# Crystals that contain nickel: computed maximum atomic spin moments

The table below lists the maximum atomic spin moments of 10 crystals that contain nickel, calculated with PBE+U in VASP. The crystal structures had been relaxed beforehand with PBE, a different method from the one used here. The column with the mean atomic mass is derived from the formula, not from the calculated results.

| crystal | structure | mean atomic mass (u) | max. spin moment of an atom (μB) |
|---|---|---|---|
| NiH4BrClO2 | Cm | 23.3 | 1.8 |
| K2NiO2 | I4/mmm | 33.8 | 1.5 |
| LiInNi2F8 | I422 | 32.6 | 1.9 |
| LaNi2BO6 | R32 | 36.3 | 1.7 |
| CoNiO3 | R3c | 33.1 | 3.3 |
| Rb3KNiHgO4 | Amm2 | 61.9 | 1.5 |
| VAlNi2O6 | R3 | 29.1 | 1.8 |
| Sr3Ni2O5 | Immm | 46.0 | 1.1 |
| RbK3Ni2O4 | Amm2 | 38.4 | 1.5 |
| NiCO3 | R-3c | 23.7 | 1.8 |

Maximum atomic spin moment and mean atomic mass run roughly against each other: the crystals with a larger maximum atomic spin moment mostly have a lower mean atomic mass. An exception is found for CoNiO3 and NiH4BrClO2: CoNiO3 has the larger maximum atomic spin moment of the two (3.3 μB against 1.8 μB), yet its mean atomic mass is higher (33.1 u against 23.3 u). In terms of maximum atomic spin moment, CoNiO3 comes out on top with 3.3 μB, and Sr3Ni2O5 at the bottom with 1.1 μB.